# Values of density and volume per atom for a set of crystals of space group R-3m

For 14 crystals of space group R-3m, I calculated the density and volume per atom with PBE in VASP 6.6.1, and the results are in the table below. The mean atomic mass in the table is not a calculated result. It follows directly from the formula. With PBE, volumes tend to come out a little larger than measured, which makes the densities a little too low.

\begin{tabular}{lrrr}
\hline
crystal & density (g/cm³) & volume per atom (Å³) & mean atomic mass (u) \\
\hline
Al2BAs3 & 4.6 & 17.6 & 48.3 \\
CuPt & 15.3 & 14.0 & 129.3 \\
GaP2 & 3.5 & 21.0 & 43.9 \\
Se2O & 5.9 & 16.4 & 58.0 \\
B3Se2 & 4.9 & 13.0 & 38.1 \\
B3C2 & 2.2 & 8.4 & 11.3 \\
Si2F3 & 2.5 & 14.9 & 22.6 \\
Na7N3 & 0.9 & 38.1 & 20.3 \\
NaV & 3.2 & 19.3 & 37.0 \\
Cd5O2 & 7.1 & 19.9 & 84.9 \\
ScSb2N3 & 5.9 & 15.6 & 55.1 \\
NaGa2F3 & 3.5 & 17.3 & 36.6 \\
Si2N & 3.3 & 11.6 & 23.4 \\
Ti3B2 & 4.1 & 13.4 & 33.0 \\
\hline
\end{tabular}

In terms of density, the range runs from 0.9 g/cm³ for Na7N3 up to 15.3 g/cm³ for CuPt. Broadly speaking, a crystal with a higher mean atomic mass also has a higher density, but the pattern is not strict.

NaV doesn't follow this. Its mean atomic mass is higher than that of Ti3B2 (37.0 u against 33.0 u), yet its density, 3.2 g/cm³, is lower than the 4.1 g/cm³ of Ti3B2. It may look odd that NaV is less dense than Ti3B2 when its atoms are heavier. They just take up more room, 19.3 Å³ per atom against 13.4 Å³, and density is mass divided by that volume.